The band gaps of 7 crystals that contain aluminium are shown below. They were computed with VASP at the rVV10 level. All structures were first relaxed with PBE+D3(BJ). The values were then calculated on these structures. The mean atomic mass was not computed in the calculations. It is derived from the formula.

```
crystal	band gap (eV)	mean atomic mass (u)
Al2In2Se3S (P3m1)	0.99	69.1
AlB3P4 (Imm2)	0.58	22.9
AlGaIn2Se3S (P3m1)	0.52	74.4
AlCuI3Br (Cm)	0.49	91.9
AlB3As4 (Imm2)	0.39	44.9
AlCuBi2Se5 (P3m1)	0.00	100.4
Al2B2PN3 (P3m1)	0.00	18.6
```

Knowing the mean atomic mass of a crystal in this table says little about its band gap.